Crystals that contain lithium: net spin moment per atom and formation energy

Calculations with PBEsol in VASP provided the net spin moment per atom and formation energy for the 9 crystals that contain lithium in the following table. Unlike the other columns, the mean atomic mass follows from the formula alone and was not calculated.

```
crystal     structure  net moment per atom (μB)  mean atomic mass (u)  formation energy (eV/atom)
LiNbCoO4       P4_322                     0.428                    32                     −2.0284
Li6MnO4        P6_3mc                     0.455                    15                     −1.6871
Li4NbCu3O8       C2/m                     0.185                    27                     −1.6160
KLiMnS2         I-4m2                     1.000                    33                     −1.0092
LiVSe2           R-3m                     0.500                    54                     −0.8794
LiFeNO4          Pnma                     0.571                    20                     −0.8139
Li2VSe2          I222                     0.482                    45                     −0.8004
LiGdAl3          I4mm                     1.409                    49                     −0.2804
LiMn2NiSb2        R3m                     1.396                    70                      0.0112
```

Among these crystals, the largest net spin moment per atom belongs to LiGdAl3, at 1.409 μB, and the smallest to Li4NbCu3O8, at 0.185 μB. In general, a larger net spin moment per atom goes with a higher formation energy in this table, though not in every case. For KLiMnS2 and Li2VSe2, the tendency is reversed. Although KLiMnS2 has the larger net spin moment per atom (1.000 μB against 0.482 μB), its formation energy of −1.0092 eV/atom is lower than that of Li2VSe2, −0.8004 eV/atom. Split by whether they contain oxygen, the crystals give mean values of net spin moment per atom of 0.410 μB for the 4 that do and 0.957 μB for those that do not.